Point defects in crystals that contain niobium and their calculated maximum shift of a host atom, outward shift of the neighbours and defect formation energy

The following values are calculated, not measured: maximum shift of a host atom, outward shift of the neighbours and defect formation energy for 20 point defects in crystals that contain niobium, obtained with r2SCAN in the unnamed code.

| crystal | crystal structure | defect | max. shift of a host atom (Å) | mean outward shift of neighbours (Å) | defect formation energy (eV) |
|---|---|---|---|---|---|
| Nb4P3C | P3m1 | Nb vacancy (site 6 of 8), cell of 47 atoms | 0.218 | -0.187 | 1.4 |
| HfNbC2 | P4/mmm | Nb-on-Hf antisite, cell of 32 atoms | 0.017 | -0.015 | 0.9 |
| Nb6AlGa | Pm-3 | Al-on-Ga antisite, cell of 32 atoms | 0.003 | 0.002 | 0.1 |
| HfTaNb4N6 | Amm2 | N vacancy (next to 5 Nb and 1 Ta), cell of 23 atoms | 0.046 | 0.005 | 3.0 |
| TiNbAl2Ru4 | R-3m | Nb-on-Ti antisite, cell of 32 atoms | 0.020 | 0.007 | 0.3 |
| TaNb2N3 | P-6m2 | Nb-on-Ta antisite, cell of 24 atoms | 0.014 | 0.013 | 0.0 |
| NbMo | Cmmm | Nb-on-Mo antisite, cell of 32 atoms | 0.035 | 0.029 | 0.3 |
| HfTaNb2C4 | P4mm | Hf-on-Ta antisite, cell of 32 atoms | 0.045 | 0.034 | -0.9 |
| TaNb2C3 | P2/m | C vacancy (site 3 of 4), cell of 23 atoms | 0.055 | 0.043 | 0.7 |
| Nb2V2CN3 | Imm2 | Nb-on-V antisite, cell of 32 atoms | 0.055 | 0.046 | 0.1 |
| ZrTa2Nb3N6 | Cm | Zr-on-Ta antisite (site 1 of 2), cell of 36 atoms | 0.060 | 0.055 | -1.1 |
| ZrNbN2 | P-6m2 | Zr vacancy, cell of 35 atoms | 0.087 | 0.068 | 1.8 |
| TaNbO5 | Pm | O vacancy (next to 2 Ta), cell of 27 atoms | 0.313 | 0.069 | 5.7 |
| Ti3Nb2CN4 | Cm | N vacancy (site 3 of 4), cell of 29 atoms | 0.117 | 0.078 | 2.7 |
| Hf3NbC4 | R-3m | Nb vacancy, cell of 31 atoms | 0.088 | 0.084 | 7.5 |
| Hf3Nb2C5 | R-3m | C vacancy (site 2 of 3), cell of 29 atoms | 0.091 | 0.091 | 1.4 |
| NaLiNb2O6 | R3 | Li vacancy, cell of 39 atoms | 0.151 | 0.116 | 5.4 |
| Zr2NbMoN4 | Pmm2 | Nb vacancy, cell of 31 atoms | 0.159 | 0.117 | 0.9 |
| Y2TaNbO8 | C2 | Y vacancy (site 1 of 2), cell of 23 atoms | 0.316 | 0.164 | 15.8 |
| NbSi3C4 | P3m1 | Si vacancy (site 3 of 3), cell of 31 atoms | 0.496 | 0.307 | 6.1 |

The outward shift of the neighbours and the maximum shift of a host atom broadly rise together. Crystals with a larger outward shift of the neighbours mostly also have a larger maximum shift of a host atom. This does not hold for the Nb-on-V antisite in Nb2V2CN3 and the Nb vacancy in Nb4P3C. Although the outward shift of the neighbours of the Nb-on-V antisite in Nb2V2CN3 is larger (0.046 Å compared with -0.187 Å), its maximum shift of a host atom is smaller (0.055 Å compared with 0.218 Å). The Zr vacancy in ZrNbN2 and the O vacancy in TaNbO5 have nearly the same outward shift of the neighbours (0.068 Å and 0.069 Å), but clearly different maximum shifts of a host atom (0.087 Å and 0.313 Å). For the defects, which are neutral, the energies are referenced to the pure elements as the source and sink of atoms.